Here we look at 14 films that contain antimony. Their mean nearest-neighbour distance and surface energy were calculated in UPET 0.3.1 with PET-OMAD-S, and the table below shows the results.

\begin{tabular}{lrrrr}
\hline
crystal & crystal structure & film & mean nearest-neighbour distance (Å) & surface energy (J/m²) \\
\hline
GaBSb2(11-20) & R3m & 8.1 Å & 2.34 & 0.52 \\
PtSb(10-10) & NiAs type & 3.7 Å & 2.68 & 0.68 \\
In3Sb2P(11-20) & P3m1 & 4.5 Å & 2.65 & 0.38 \\
LiZnSb(11-20) & P6\_3mc & 4.3 Å & 2.59 & 0.58 \\
Bi2Sb2Te3S3(010) & Cm & 4.1 Å & 2.58 & 0.22 \\
VSbTe4(100) & Pmn2\_1 & 3.6 Å & 2.54 & 0.26 \\
Al3Ga2Sb5(100) & C2 & 9.7 Å & 2.68 & 0.79 \\
InAlSb2(11-20) & R3m & 4.5 Å & 2.67 & 0.45 \\
ZrHfRu2Sb2(11-20) & R3m & 8.8 Å & 2.61 & 1.47 \\
Al3GaSb2P2(11-20) & R3m & 10.4 Å & 2.46 & 0.58 \\
CdSb2(100) & Pna2\_1 & 11.3 Å & 2.78 & 0.25 \\
Ga2InSbAs2(11-20) & P3m1 & 6.3 Å & 2.51 & 0.53 \\
AlSb(10-10) & wurtzite & 3.8 Å & 2.62 & 0.51 \\
TiSb2(101) & I4/mcm & 6.5 Å & 2.77 & 1.00 \\
\hline
\end{tabular}

A plot of the mean nearest-neighbour distance against the surface energy would show the points scattered without a clear trend. The surface energy ranges from 0.22 J/m² for Bi2Sb2Te3S3(010) up to 1.47 J/m² for ZrHfRu2Sb2(11-20).